The table lists the distance to the site's neighbours and change in volume per atom of 8 point defects in crystals that contain iron, calculated with EAM in LAMMPS.

```
crystal	crystal structure	defect	mean distance to neighbours (Å)	change in volume (%)
Fe3Co2Ni	P4/mmm	8.33% Pt	2.6342	-0.432
Fe5CoNi2Pt2	Pmm2	20% Cu	2.5771	-0.021
Fe5Co2	Fmmm	12.5% Pt, +1.2% biaxial strain in the (001) plane	2.4875	-0.006
Fe3Ni13	P-6m2	Co-doped, cell of 48 atoms	2.5023	0.033
Fe2Ni5	Immm	20% Co	2.5058	0.290
FePd3	Cu3Au type	Au-doped, cell of 32 atoms	2.7178	0.411
Fe7CoNi6	P4/mmm	16.7% Cu	2.5632	0.792
FeCo2Ni	Cmmm	12.5% Al	2.5622	1.207
```

For these crystals, knowing the change in volume per atom says little about the distance to the site's neighbours.